**Calculated work function and density of states near the Fermi level for films with (110) faces**

For 9 films with (110) faces, the work function and density of states near the Fermi level were calculated with vdW-DF2 using SIESTA 5.4.2, and the results are collected in the table. Structural relaxation had been carried out earlier with PBEsol, and the relaxed structures were used as given.

```
crystal         crystal structure                     film  work function (eV)  DOS within 0.2 eV of the Fermi level (states/eV per atom)
Fe2CoNi(110)                 Pmmm                    6.1 Å                4.84                                                      1.071
Mn2CoPd(110)               P4/mmm                    6.2 Å                4.50                                                      0.867
NbO(110)                        –  10 Å, Nb at the surface                3.20                                                      0.630
TiWSi4(110)                  F222                    4.0 Å                4.18                                                      0.598
BaZnPdSb2(110)             P4/nmm                    9.5 Å                3.41                                                      0.414
NiSi(110)                    Pnma                    7.0 Å                4.60                                                      0.392
NiSi2(110)               fluorite                    9.5 Å                4.80                                                      0.312
Sn(110)                      Ia-3         11.2 Å, H-capped                4.65                                                      0.067
ScN(110)                rock salt                   11.1 Å                3.23                                                      0.060
```

In this set, the work function was largest for Fe2CoNi(110), with 4.84 eV, and smallest for NbO(110), with 3.20 eV. The values did not reveal any clear link between the density of states near the Fermi level and the work function.